# Results for films with (001) faces that contain molybdenum: work function and density of states near the Fermi level

The table below lists the work function and density of states near the Fermi level of 10 films with (001) faces that contain molybdenum, as calculated with PBE in VASP. The calculations were performed on structures that had been relaxed beforehand with PBEsol.

| crystal | crystal structure | film | work function (eV) | DOS within 0.2 eV of the Fermi level (states/eV per atom) |
|---|---|---|---|---|
| MoP4(001) | C2/c | 10.8 Å | 4.8 | 0.30 |
| WMo2Si2Ge4(001) | C2/m | 18.7 Å | 4.4 | 0.36 |
| MoSi2(001) | I4/mmm | 7.8 Å | 4.4 | 0.47 |
| TiMoSi4(001) | P2/c | 11.8 Å | 4.7 | 0.47 |
| TaFe2MoSi4(001) | – | 9 Å, Ta at the surface | 3.5 | 0.68 |
| WMo2(001) | Fmmm | 20.0 Å | 4.5 | 0.71 |
| CrFe2MoSi4(001) | – | 9 Å, Cr at the surface | 4.1 | 0.72 |
| W2Mo5(001) | C2/m | 15.5 Å | 3.9 | 0.74 |
| CrMoSi2(001) | P2_1 | 14.1 Å | 4.1 | 0.83 |
| Mo(001) | bcc | 11.0 Å | 3.9 | 0.96 |

A tendency is apparent: where the work function is larger, the density of states near the Fermi level is usually lower. One exception is CrMoSi2(001), compared with TaFe2MoSi4(001). Although the work function of CrMoSi2(001) is larger (4.1 eV against 3.5 eV), its density of states near the Fermi level (0.83 states/eV per atom) is higher than that of TaFe2MoSi4(001) (0.68 states/eV per atom). The density of states near the Fermi level ranges from 0.30 states/eV per atom for MoP4(001) to 0.96 states/eV per atom for Mo(001).